Table 1 gives calculated values of maximum atomic spin moment and mean nearest-neighbour distance for 8 crystals of three elements. The calculations used PBEsol and were run in VASP 6.6.1. The column of mean atomic masses is derived from the formulas, not from the calculations.

```
crystal           structure  max. spin moment of an atom (μB)  mean nearest-neighbour distance (Å)  mean atomic mass (u)
Ti3Ta3C4               P3m1                               0.2                               2.1195                 73.45
CePdBi         half-Heusler                               0.9                               2.9197                151.84
CdCoO3     cubic perovskite                               1.7                               2.0057                 43.87
PrAl2Au2             P4/nmm                               2.0                               2.6848                117.76
Mn2Fe5Co               C2/m                               2.2                               2.3961                 56.00
La2FeO4              I4/mmm                               2.6                               2.1311                 56.81
Fe3Ni3Pt2              Pmmm                               2.8                               2.5605                 91.72
MnCd3O4               Pm-3m                               4.4                               2.3219                 57.02
```

CePdBi shows the largest mean nearest-neighbour distance in the table, with 2.9197 Å. CdCoO3 lies at the other end, with 2.0057 Å. Where the mean nearest-neighbour distance is larger, the mean atomic mass is usually higher as well. Mn2Fe5Co runs against this tendency when compared with Ti3Ta3C4. Its mean nearest-neighbour distance is larger, with 2.3961 Å as opposed to 2.1195 Å. Its mean atomic mass, however, is lower, with 56.00 u as opposed to 73.45 u.